## Lattice parameter a and lattice parameter b in a set of crystals of space group P2_1/m that contain nitrogen

Using SIESTA with PBEsol, the lattice parameter a and lattice parameter b of 7 crystals of space group P2_1/m that contain nitrogen were calculated, and they are listed in the following table. The mean atomic mass in the table is not a calculated result but follows directly from the formula.

| crystal | mean atomic mass (u) | a (Å) | b (Å) |
|---|---|---|---|
| GeSn2N4 | 52.30 | 8.467 | 3.3423 |
| Ge2SnN4 | 45.71 | 8.307 | 3.2177 |
| HfSn2N4 | 67.42 | 8.291 | 3.5151 |
| ZrSi2N4 | 29.06 | 7.937 | 3.0596 |
| Ge2SiN4 | 32.77 | 7.910 | 3.0404 |
| Si2GeN4 | 26.40 | 7.773 | 2.9754 |
| YSc2N3 | 36.81 | 5.658 | 3.2594 |

HfSn2N4 has the largest lattice parameter b in the table, 3.5151 Å, and Si2GeN4 has the smallest, 2.9754 Å. Crystals with a higher mean atomic mass mostly have a larger lattice parameter b as well. Ge2SnN4 goes against this tendency: its mean atomic mass is higher than that of YSc2N3 (45.71 u against 36.81 u), yet its lattice parameter b is smaller (3.2177 Å against 3.2594 Å). On average, the lattice parameter b is 3.0251 Å for the 3 crystals that contain silicon and 3.3336 Å for the rest.